Listed below are the substitution energy and maximum gap near the Fermi level of 9 boron-doped crystals. All values were obtained from PBEsol calculations in VASP.

```
crystal,crystal structure,defect,substitution energy (eV),max. gap near the Fermi level (eV)
BeO,P4_2/mnm,"B-doped, cell of 32 atoms",5.90,6.72
SiGe3O8,C2,"B-doped, cell of 48 atoms",3.93,3.35
Si3N4,P31c,"B-doped, cell of 28 atoms",2.68,4.49
Sc2AlN3,Cmc2_1,"B-doped, cell of 36 atoms",1.93,1.01
Ga3AlAs4,P-43m,"B-doped, cell of 32 atoms",1.42,0.73
C,diamond,"B-doped, cell of 32 atoms",1.15,3.85
BeGeP2,I-42d,"B-doped, cell of 32 atoms",1.14,0.48
Si5Ge,Pmma,"B-doped, cell of 48 atoms",0.79,0.31
ScGaSiGeO7,P1,"B-doped, cell of 44 atoms",0.50,3.34
```

With some exceptions, the crystals with a larger maximum gap near the Fermi level are also those with a higher substitution energy. Compared with B-doped Sc2AlN3, B-doped C has a larger maximum gap near the Fermi level (3.85 eV against 1.01 eV) and nevertheless a lower substitution energy (1.15 eV against 1.93 eV). B-doped ScGaSiGeO7 and B-doped Ga3AlAs4 also depart from the trend. B-doped ScGaSiGeO7 has the larger maximum gap near the Fermi level (3.34 eV against 0.73 eV) but the lower substitution energy (0.50 eV against 1.42 eV). Averaged over the 3 crystals that contain oxygen, the maximum gap near the Fermi level is 4.47 eV, while the other crystals give a mean of 1.81 eV. B-doped BeO has the largest maximum gap near the Fermi level of all entries, 6.72 eV, while B-doped Si5Ge has the smallest maximum gap near the Fermi level, 0.31 eV.

The pure elements serve as the reference for exchanged atoms, and all defects are neutral.